The table lists 9 crystals that contain zirconium together with their formation energy and volume per atom. All values were calculated with PET-OMAD-S in UPET 0.3.1.

```
crystal     structure  formation energy (eV/atom)  volume per atom (Å³)
Lu3ZrN4         Pm-3m                      −1.747                12.359
Zr5Hf3C2N6         Pm                      −1.745                11.859
ZrTa2N3         P-62m                      −1.436                11.578
Zr3Ti2Si3    P6_3/mcm                      −0.909                17.089
ZrAlPd2       Heusler                      −0.824                16.250
ZrTi2VGe4        Pmmm                      −0.454                15.923
ZrBe             C2/m                       0.028                15.772
LiZr           P4/nmm                       0.097                21.013
ZrSi5Ge6           C2                       0.153                22.497
```

A tendency appears when we sort by the formation energy. As the formation energy becomes higher, the volume per atom mostly becomes larger. ZrBe and Zr3Ti2Si3 run against this tendency. Although ZrBe has the higher formation energy (0.028 eV/atom, compared with −0.909 eV/atom for Zr3Ti2Si3), its volume per atom of 15.772 Å³ is smaller than the 17.089 Å³ of Zr3Ti2Si3.